This table presents the formation energy, minimum optical phonon frequency, bulk modulus and shear modulus of 11 crystals that contain indium. The values were computed with PET-OMAD-S using UPET.

```
crystal        structure  formation energy (eV/atom)  min. optical phonon at Γ (cm⁻¹)  bulk modulus (GPa)  shear modulus (GPa)
LuScInN3            Imm2                     -1.1519                            119.4                 195                  119
Sc2AlIn2N5          R-3m                     -0.9730                             90.8                 195                  113
AlIn4As3P2            C2                     -0.2549                             61.6                  61                   29
GaInAsP3            P3m1                     -0.0352                             58.3                  62                   22
ScGa3In2N6          P3m1                     -0.5354                             52.3                 152                   65
GaIn2Sb2P          I-4m2                     -0.1065                             44.9                  50                   25
Al2In2BiSbAs2       Pmm2                     -0.1176                             42.3                  50                   22
In2Sb2Te5Se           Cm                     -0.2149                             37.2                  35                   17
In3Sb2P             P3m1                     -0.0703                             30.0                  46                   21
AlIn6Sb7           I-4m2                     -0.0769                             29.5                  45                   22
ScAl2InN4           P4mm                     -1.0367                             14.0                 205                   58
```

A higher formation energy is usually accompanied by a lower shear modulus in this table. Not every pair follows the trend. GaInAsP3, whose formation energy is higher than that of In2Sb2Te5Se (-0.0352 eV/atom versus -0.2149 eV/atom), has a shear modulus of 22 GPa, which is higher than the 17 GPa found for In2Sb2Te5Se. The formation energy ranges from -1.1519 eV/atom for LuScInN3 to -0.0352 eV/atom for GaInAsP3.